For 11 crystals of space group P3m1 that contain selenium, the lattice parameter a and minimum direct gap were calculated with LDA, using SIESTA 5.4.2, and are summarised in the table.

```
crystal,a (Å),minimum direct gap (eV)
Mo4TeSe5S2,3.263,0.53
W3MoTe3Se5,3.357,0.69
W2Te3Se,3.438,0.93
Mo2Te3Se,3.444,0.86
Zn6TeSe5,3.997,0.62
Mg2Cd4SeS5,4.085,1.05
Cd4Hg2SeS5,4.131,0.29
MgHgSe2,4.287,0.39
Cd4Sn2Te3Se3,4.373,0.39
Cd2TeSe,4.417,0.19
AgSbSe2,4.652,0.39
```

On the whole, the minimum direct gap is smaller where the lattice parameter a is larger, although the tendency is not strict. The tendency does not hold for Mg2Cd4SeS5 compared with Mo4TeSe5S2. With lattice parameter a values of 4.085 Å and 3.263 Å, their minimum direct gaps are 1.05 eV and 0.53 eV, so the minimum direct gap of Mg2Cd4SeS5 is larger. Calculations of this kind do not show whether all of these crystals can be made, and some of them exist only on paper.